Calculated electron affinity, surface energy and band gap for films that contain strontium

I calculated the electron affinity, surface energy and band gap of 8 films that contain strontium with PBEsol, using Quantum ESPRESSO, and the table lists the results.

```
crystal	crystal structure	film	electron affinity (eV)	surface energy (J/m²)	band gap (eV)
SrBrF(100)	P4/nmm	10.5 Å	1.56	0.48	4.26
SrCl2(111)	fluorite	12.0 Å	1.97	0.21	5.25
Sr2Si(010)	Pnma	10.2 Å	2.50	0.66	0.16
SrCaSi(010)	Pnma	9.8 Å	2.58	0.79	0.32
BaSrZnAs2(11-20)	P3m1	4.4 Å	2.77	0.58	0.26
SrCdSbF(100)	P4/nmm	6.6 Å	3.00	0.62	0.15
SrAlGeH(11-20)	P3m1	8.5 Å	3.49	0.98	0.52
Sr2ZnWO6(010)	P2_1/c	8.4 Å	3.54	1.15	2.32
```

On the whole, the surface energy is higher where the electron affinity is larger. Compare BaSrZnAs2(11-20) and Sr2Si(010). Although the electron affinity of BaSrZnAs2(11-20) (2.77 eV) is larger than that of Sr2Si(010) (2.50 eV), the surface energy of BaSrZnAs2(11-20) (0.58 J/m²) is lower than that of Sr2Si(010) (0.66 J/m²). Likewise, SrCdSbF(100) runs against the tendency when set beside SrCaSi(010): its electron affinity is larger (3.00 eV against 2.58 eV), while its surface energy is lower (0.62 J/m² against 0.79 J/m²). I find the largest electron affinity for Sr2ZnWO6(010) and the smallest for SrBrF(100), at 3.54 eV and 1.56 eV respectively.